**Table of band gaps for crystals that contain oxygen**

The table lists 9 crystals that contain oxygen together with their band gaps, calculated with HISS in the unnamed plane-wave code. Structural relaxation preceded the calculations and was carried out with r2SCAN. Mean atomic masses are included for reference. They are fixed by the formula and are not calculated quantities.

| crystal | structure | mean atomic mass (u) | band gap (eV) |
|---|---|---|---|
| IrRuO4 | P-42_1m | 59.5 | 0.00 |
| LiO | P6_3/mmc | 11.5 | 5.63 |
| IrO2 | rutile | 74.7 | 0.00 |
| KTaO2 | P6_3/mmc | 63.0 | 2.47 |
| SrZrO3 | I4/mcm | 45.4 | 6.05 |
| Zr2N2O | I4/mmm | 45.3 | 3.32 |
| La2O3 | P-3m1 | 65.2 | 5.94 |
| Ca3MgO | Pm-3m | 32.1 | 0.00 |
| Ga2O3 | R-3c | 37.5 | 5.79 |

The mean atomic mass hardly distinguishes SrZrO3 from Zr2N2O (45.4 u against 45.3 u). The band gap, however, is 6.05 eV for SrZrO3 and 3.32 eV for Zr2N2O. A relation between the mean atomic mass and the band gap is not apparent from these data.